Each row is one of 13 films with (10-10) faces, and the columns give the electron affinity, surface energy and band gap. The numbers are calculated, using r2SCAN as implemented in the unnamed code.

| crystal | crystal structure | film | electron affinity (eV) | surface energy (J/m²) | band gap (eV) |
|---|---|---|---|---|---|
| BN(10-10) | wurtzite | 6.6 Å | 1.0 | -0.436 | 4.86 |
| CdTe(10-10) | wurtzite | 12.1 Å | 3.9 | 0.240 | 1.67 |
| CdSe(10-10) | wurtzite | 15.2 Å | 4.5 | 0.328 | 1.45 |
| CdS(10-10) | wurtzite | 14.6 Å | 4.4 | 0.425 | 1.79 |
| InP(10-10) | wurtzite | 3.6 Å | 3.4 | 0.507 | 2.10 |
| AlInCu2O4(10-10) | P-3m1 | 13.3 Å | 4.2 | 0.520 | 0.63 |
| Al3In3SbAs3P2(10-10) | P31m | 12.4 Å | 3.8 | 0.614 | 1.48 |
| GaAs(10-10) | wurtzite | 17.5 Å | 3.9 | 0.621 | 1.18 |
| SrNiO3(10-10) | P6_3mc | 18.5 Å | 2.8 | 0.720 | 1.64 |
| CdCN2(10-10) | R-3m | 6.1 Å | 4.6 | 0.784 | 0.83 |
| SrCa2F6(10-10) | P-3m1 | 10.2 Å | 1.0 | 0.821 | 6.56 |
| AlAgO2(10-10) | P6_3/mmc | 12.5 Å | 3.9 | 1.038 | 1.50 |
| InN(10-10) | wurtzite | 12.4 Å | 4.9 | 1.442 | 0.36 |

If you scan the band gap column, the top value belongs to SrCa2F6(10-10) with 6.56 eV and the bottom value to InN(10-10) with 0.36 eV. Roughly speaking, the crystals with the larger band gap are the ones with the smaller electron affinity, though there are exceptions.

CdS(10-10) and Al3In3SbAs3P2(10-10) go against the trend. CdS(10-10) has the larger band gap of the two (1.79 eV versus 1.48 eV), but its electron affinity of 4.4 eV is larger than the 3.8 eV we get for Al3In3SbAs3P2(10-10). The same thing happens with CdSe(10-10) and AlInCu2O4(10-10). CdSe(10-10) has a larger band gap than AlInCu2O4(10-10) (1.45 eV versus 0.63 eV), and still its electron affinity is larger, 4.5 eV compared with 4.2 eV.